We calculated the maximum atomic spin moment and electron affinity of 16 single layers. The method was rev-vdW-DF2, and the program was VASP.

| crystal | max. spin moment of an atom (μB) | electron affinity (eV) |
|---|---|---|
| CoCl2 | 2.48 | 6.27 |
| MnNi2Cl6 | 4.41 | 5.77 |
| Cu2ReBr6 | 2.17 | 5.42 |
| MnNiP2S6 | 4.25 | 5.32 |
| TiCrCl6 | 2.99 | 5.32 |
| NiPbI4 | 1.25 | 5.32 |
| FeCoP2S6 | 3.07 | 5.19 |
| CrClO | 2.83 | 5.15 |
| CrCl3 | 2.84 | 4.99 |
| MnCl2 | 4.44 | 4.89 |
| MnBi2S4 | 4.27 | 4.86 |
| CrGeTe3 | 3.01 | 4.83 |
| CrAgP2Se6 | 2.86 | 4.66 |
| MnSnP2S6 | 4.21 | 4.58 |
| MnBi2Te4 | 4.16 | 4.30 |
| NiH2O2 | 1.58 | 1.88 |

The electron affinity does not follow the maximum atomic spin moment in any clear way here. The maximum atomic spin moment ranges from 1.25 μB for NiPbI4 to 4.44 μB for MnCl2. Split the table in two. The 6 crystals that contain manganese have a mean maximum atomic spin moment of 4.29 μB. The remaining ones average 2.51 μB.